## Band gaps of crystals that contain lead

Using r2SCAN+D3(BJ) in GPAW 26.7.0, band gaps were calculated for 19 crystals that contain lead, and the table gives the results. The crystal structures were relaxed beforehand with another method, PBE+D3(BJ). The mean atomic mass needs no calculation of the crystal, since the formula fixes it.

| crystal | band gap (eV) | mean atomic mass (u) |
|---|---|---|
| Ca2SnPbF8 (P4mm) | 3.7 | 46.5 |
| MgSn2PbO4 (I4mm) | 2.1 | 66.6 |
| MgPbO2 (P4mm) | 1.9 | 65.9 |
| SnPbBr6 (R3) | 1.9 | 100.7 |
| CdPb3O4 (P4mm) | 1.7 | 99.8 |
| ZnPbNCl (P3m1) | 1.7 | 80.5 |
| Mg2SnPbO4 (I4mm) | 1.6 | 54.8 |
| SiPbN2 (P3m1) | 1.0 | 65.8 |
| CdPbTe2 (R3m) | 0.8 | 143.7 |
| SnPbP2 (R3m) | 0.6 | 97.0 |
| ZnPbTe2 (P6_3mc) | 0.6 | 131.9 |
| GePbAsP (R3m) | 0.5 | 96.4 |
| Sn3PbO4 (I4mm) | 0.4 | 78.4 |
| SnPbAs2 (R3m) | 0.4 | 118.9 |
| SrPbAsI (Pmm2) | 0.4 | 124.2 |
| SrPbPI (Pmm2) | 0.3 | 113.2 |
| BePbN2 (P-6m2) | 0.0 | 61.1 |
| GePbCS (P3m1) | 0.0 | 81.0 |
| SiPbN2F2 (Cmmm) | 0.0 | 50.2 |

No clear link between the band gap and the mean atomic mass can be seen here.